**Screening of point defects in crystals that contain boron: change in volume per atom, distance to the site's neighbours and maximum gap near the Fermi level**

Calculations with GFN1-xTB in tblite provided the change in volume per atom, distance to the site's neighbours and maximum gap near the Fermi level of 10 point defects in crystals that contain boron, which are presented in the following table.

| crystal | crystal structure | defect | change in volume (%) | mean distance to neighbours (Å) | max. gap near the Fermi level (eV) |
|---|---|---|---|---|---|
| B2PN | Cm | C-doped, cell of 24 atoms | -0.1 | 1.66 | 1.7 |
| B6AsP5 | Cm | C-doped, cell of 36 atoms | -3.2 | 1.69 | 1.9 |
| BN | I-4m2 | 6.25% Si, −2% biaxial strain in the (001) plane | 4.3 | 1.77 | 6.6 |
| B5As2P3 | Imm2 | 6.67% S | -0.2 | 2.00 | 1.8 |
| B3As2P | Imm2 | S-doped, cell of 30 atoms | -0.8 | 2.00 | 1.7 |
| GaB5As6 | Cm | Si-doped, cell of 36 atoms | -0.2 | 2.01 | 0.7 |
| B6P5N | Cm | 20% S | 0.4 | 2.03 | 1.0 |
| BP | Imm2 | Ge-doped, −1.2% biaxial strain in the (110) plane, cell of 32 atoms | 0.7 | 2.04 | 1.5 |
| B3AsP2 | Imm2 | Sn-doped, cell of 30 atoms | 1.3 | 2.18 | 1.5 |
| BAs | zinc blende | Sb-doped, cell of 32 atoms | 1.4 | 2.19 | 1.2 |

The distance to the site's neighbours ranges from 1.66 Å for C-doped B2PN to 2.19 Å for Sb-doped BAs. An inverse relation between distance to the site's neighbours and maximum gap near the Fermi level is apparent. Crystals whose distance to the site's neighbours is larger generally have a smaller maximum gap near the Fermi level, though not in every case.

One departure from the trend concerns Sn-doped B3AsP2 and Si-doped GaB5As6. With 2.18 Å against 2.01 Å, Sn-doped B3AsP2 has the larger distance to the site's neighbours, but its maximum gap near the Fermi level (1.5 eV) is larger than that of Si-doped GaB5As6 (0.7 eV). The comparison of BN with 6.25% Si with C-doped B2PN gives a further exception. With 1.77 Å, the distance to the site's neighbours of BN with 6.25% Si is larger than the 1.66 Å of C-doped B2PN, whereas the maximum gap near the Fermi level of BN with 6.25% Si, at 6.6 eV, is larger than that of C-doped B2PN, at 1.7 eV. Of the crystals in the table, 3 contain nitrogen. Their distance to the site's neighbours averages 1.82 Å, against 2.02 Å for the others.